## Films with (100) faces compared by work function and density of states near the Fermi level

Listed here are 7 films with (100) faces with their work function and density of states near the Fermi level, all calculated at the revPBE level using SIESTA 5.4.2. Before the calculations, the structures were relaxed using PBEsol.

```
crystal,crystal structure,film,work function (eV),DOS within 0.2 eV of the Fermi level (states/eV per atom)
TiNi4W(100),C2/m,11.6 Å,4.36,0.9
CoNiSiGe(100),P2_1,9.0 Å,4.28,0.5
TiNbO4(100),I-4m2,5.9 Å,3.20,0.3
YTiGe(100),P4/nmm,6.0 Å,2.90,1.5
Co2C(100),Pnnm,4.3 Å,4.22,1.6
SrSnP(100),P4/nmm,8.6 Å,2.90,0.3
GaPd2Sb(100),Pmn2_1,5.6 Å,4.25,0.5
```

The density of states near the Fermi level and the work function do not appear to be related here in any clear way.